### Calculated maximum shift of a host atom, density of states near the Fermi level and outward shift of the neighbours of aluminium vacancies

The following 13 aluminium vacancies are listed with their maximum shift of a host atom, density of states near the Fermi level and outward shift of the neighbours, as calculated with r2SCAN in the program VASP 6.6.1.

```
crystal      crystal structure                                                defect  max. shift of a host atom (Å)  DOS within 0.4 eV of the Fermi level (states/eV per atom)  mean outward shift of neighbours (Å)
BaAl4                   I4/mmm            Al vacancy (4-fold site), cell of 44 atoms                           0.09                                                        0.3                                  0.00
AlCu3                     Pmmn                          Al vacancy, cell of 31 atoms                           0.05                                                        0.3                                 -0.03
Al2Au             antifluorite                          Al vacancy, cell of 23 atoms                           0.05                                                        0.3                                  0.05
Al2Cu                   I4/mcm                          Al vacancy, cell of 23 atoms                           0.12                                                        0.3                                 -0.02
TiTa2NbAl12               Pmmm            Al vacancy (site 5 of 6), cell of 31 atoms                           0.06                                                        0.3                                 -0.03
HfNb3Al2C2                P3m1  Al vacancy (next to 6 Al and 6 Nb), cell of 31 atoms                           0.08                                                        0.4                                 -0.02
TiTaAl6                 P4/mmm  Al vacancy (next to 8 Al and 4 Ti), cell of 31 atoms                           0.04                                                        0.4                                  0.00
Al2Pt             antifluorite                          Al vacancy, cell of 23 atoms                           0.06                                                        0.4                                  0.06
Al4CuRu                   R-3m           Al vacancy (10-fold site), cell of 23 atoms                           0.24                                                        0.4                                 -0.05
Al3Sn                   I4/mmm            Al vacancy (site 1 of 2), cell of 31 atoms                           0.33                                                        0.4                                 -0.04
ZrAl2                 P6_3/mmc            Al vacancy (site 1 of 2), cell of 35 atoms                           0.24                                                        0.5                                 -0.15
BaAlGe                   P-6m2                          Al vacancy, cell of 23 atoms                           0.16                                                        0.5                                 -0.08
TiAl                    P4/mmm                          Al vacancy, cell of 31 atoms                           0.01                                                        0.8                                  0.01
```

As a rule, a larger outward shift of the neighbours goes with a smaller maximum shift of a host atom, though the pattern is not strict. The Al vacancy in BaAl4 and the Al vacancy in AlCu3 go against this tendency. The outward shift of the neighbours of the Al vacancy in BaAl4 is larger (0.00 Å against -0.03 Å), while its maximum shift of a host atom is larger: 0.09 Å against 0.05 Å. The Al vacancy in Al2Pt is another exception: it has the larger outward shift of the neighbours (0.06 Å against 0.00 Å for the Al vacancy in TiTaAl6), yet its maximum shift of a host atom is larger, at 0.06 Å compared with 0.04 Å. The outward shift of the neighbours ranges from -0.15 Å for the Al vacancy in ZrAl2 to 0.06 Å for the Al vacancy in Al2Pt.